# A table of crystals of space group R-3m that contain silicon: density of states near the Fermi level and lattice parameter a

What follows is a set of 12 crystals of space group R-3m that contain silicon, with the density of states near the Fermi level and lattice parameter a of each worked out by calculation with PBE in the unnamed code.

```json
[
  {"crystal": "W2SiC", "DOS within 0.2 eV of the Fermi level (states/eV per atom)": 0.656, "a (Å)": 2.9747},
  {"crystal": "Mo2SiC", "DOS within 0.2 eV of the Fermi level (states/eV per atom)": 0.755, "a (Å)": 3.0334},
  {"crystal": "Nb2SiC", "DOS within 0.2 eV of the Fermi level (states/eV per atom)": 0.681, "a (Å)": 3.1816},
  {"crystal": "Al4SiC2", "DOS within 0.2 eV of the Fermi level (states/eV per atom)": 0.234, "a (Å)": 3.5543},
  {"crystal": "Nb4WSi5", "DOS within 0.2 eV of the Fermi level (states/eV per atom)": 0.653, "a (Å)": 3.6314},
  {"crystal": "FeCoSi4", "DOS within 0.2 eV of the Fermi level (states/eV per atom)": 0.599, "a (Å)": 3.8021},
  {"crystal": "FeNiSi4", "DOS within 0.2 eV of the Fermi level (states/eV per atom)": 0.424, "a (Å)": 3.8070},
  {"crystal": "FePtSi4", "DOS within 0.2 eV of the Fermi level (states/eV per atom)": 0.414, "a (Å)": 3.8096},
  {"crystal": "FeCuSi4", "DOS within 0.2 eV of the Fermi level (states/eV per atom)": 0.339, "a (Å)": 3.8634},
  {"crystal": "CaSi2", "DOS within 0.2 eV of the Fermi level (states/eV per atom)": 0.169, "a (Å)": 3.8782},
  {"crystal": "CoCuSi4", "DOS within 0.2 eV of the Fermi level (states/eV per atom)": 0.278, "a (Å)": 3.8815},
  {"crystal": "CoPtSi4", "DOS within 0.2 eV of the Fermi level (states/eV per atom)": 0.195, "a (Å)": 3.9098}
]
```

- On the whole, crystals with a higher density of states near the Fermi level have a smaller lattice parameter a, though the rule is not strict.
- The trend is not without exceptions. The density of states near the Fermi level of FeNiSi4 is higher than that of Al4SiC2, 0.424 states/eV per atom compared with 0.234 states/eV per atom, but the lattice parameter a of FeNiSi4 is larger: 3.8070 Å against 3.5543 Å.
- The density of states near the Fermi level spans the range from 0.169 states/eV per atom for CaSi2 to 0.755 states/eV per atom for Mo2SiC.
- Those 4 crystals that contain carbon come out at 0.582 states/eV per atom for the mean density of states near the Fermi level, and the remaining crystals at 0.384 states/eV per atom.
- The density of states near the Fermi level of W2SiC (0.656 states/eV per atom) is close to that of Nb4WSi5 (0.653 states/eV per atom), but the lattice parameter a is not: 2.9747 Å for W2SiC, 3.6314 Å for Nb4WSi5.